I ran r2SCAN calculations in the unnamed code on 8 crystals that contain osmium to get their Young's modulus and Debye temperature. The table gives the results.

| crystal | structure | Young's modulus (GPa) | elastic Debye temperature (K) |
|---|---|---|---|
| OsS2 | Pa-3 | 366.6 | 536 |
| Al2RhOs | Heusler | 344.6 | 497 |
| OsO3 | ReO3 type | 328.7 | 578 |
| OsAs2 | Pnnm | 322.4 | 445 |
| OsTeSe | Pmn2_1 | 222.6 | 351 |
| OsPb | P2_13 | 121.2 | 201 |
| ThOs2 | cubic Laves | 79.5 | 158 |
| Ba2AlOsSe6 | Fm-3m | 63.9 | 221 |

- OsS2 has the highest Young's modulus in the table, 366.6 GPa, and Ba2AlOsSe6 the lowest, 63.9 GPa.
- On the whole, the Young's modulus is higher where the Debye temperature is higher.
- OsO3 does not fit this: its Debye temperature is higher than that of OsS2 (578 K against 536 K), yet its Young's modulus is lower (328.7 GPa against 366.6 GPa).